### Computed formation energy, density and mean nearest-neighbour distance of crystals that contain nitrogen

We calculated the formation energy, density and mean nearest-neighbour distance of 9 crystals that contain nitrogen. The method was LDA, and the program was the unnamed code. The results are in the table.

| crystal | structure | formation energy (eV/atom) | density (g/cm³) | mean nearest-neighbour distance (Å) |
|---|---|---|---|---|
| Hf2MoN3 | Immm | -1.5997 | 12.8 | 2.1835 |
| Th2CoN3 | Immm | -1.5911 | 11.6 | 2.0922 |
| Ti2CN | P4/mmm | -1.5863 | 5.4 | 2.1065 |
| Th2ZnN3 | Immm | -1.4690 | 11.1 | 2.1950 |
| HfW2MoN4 | Pm | -0.9872 | 14.3 | 2.1550 |
| HfWCN | P31m | -0.8075 | 14.9 | 2.1902 |
| W3Mo5N8 | Pm | -0.7290 | 12.2 | 2.1338 |
| Li2S3N2O3 | C2 | -0.6765 | 2.5 | 1.5296 |
| Mn2CrGaN | P4/mmm | -0.4637 | 8.0 | 2.0046 |

The largest mean nearest-neighbour distance belonged to Th2ZnN3. It came to 2.1950 Å. The smallest belonged to Li2S3N2O3, at 1.5296 Å. Density and mean nearest-neighbour distance tended to rise together. A higher density usually came with a larger mean nearest-neighbour distance. The tendency failed for HfW2MoN4 and Th2ZnN3. HfW2MoN4 had a higher density (14.3 g/cm³ against 11.1 g/cm³). But its mean nearest-neighbour distance of 2.1550 Å was smaller than the 2.1950 Å of Th2ZnN3.